Table of change in volume per atom and distance to the site's neighbours for point defects in crystals that contain yttrium

For 13 point defects in crystals that contain yttrium, the change in volume per atom and distance to the site's neighbours were calculated with PET-OMat-S in UPET and are given below.

```
crystal	crystal structure	defect	change in volume (%)	mean distance to neighbours (Å)
LuYGa2O6	Imm2	16.7% Cl	23.0	2.6672
YAlO3	Pnma	8.33% P	9.0	2.3028
YAl2N3	Cmc2_1	12.5% Zn	1.5	2.0444
LaYO3	Cm	11.1% N	1.3	2.3497
YSi2	P6/mmm	6.25% Ge	0.9	2.4551
YFe3B4O12	R32	8.33% N	0.5	1.4232
YPtSb	half-Heusler	Ag-doped, cell of 48 atoms	0.4	2.9159
Y2Se2S	P-6m2	As-doped, −1% biaxial strain in the (0001) plane, cell of 35 atoms	0.1	2.5807
Y2ZnPt	P4/mmm	10% Ga	0.0	3.2937
YF3	ReO3 type	Sn-doped, cell of 32 atoms	-0.1	2.1823
YNi2	cubic Laves	Co-doped, cell of 24 atoms	-0.2	2.5215
Y3TaO7	Cmcm	Mo-doped, cell of 44 atoms	-0.3	1.9811
YTaO4	P2/c	Ti-doped, cell of 24 atoms	-1.0	2.0395
```

In this set, knowing the change in volume per atom gives no useful indication of the distance to the site's neighbours. In the table, Ti-doped YTaO4 has the smallest change in volume per atom, -1.0 %, and LuYGa2O6 with 16.7% Cl the largest, 23.0 %.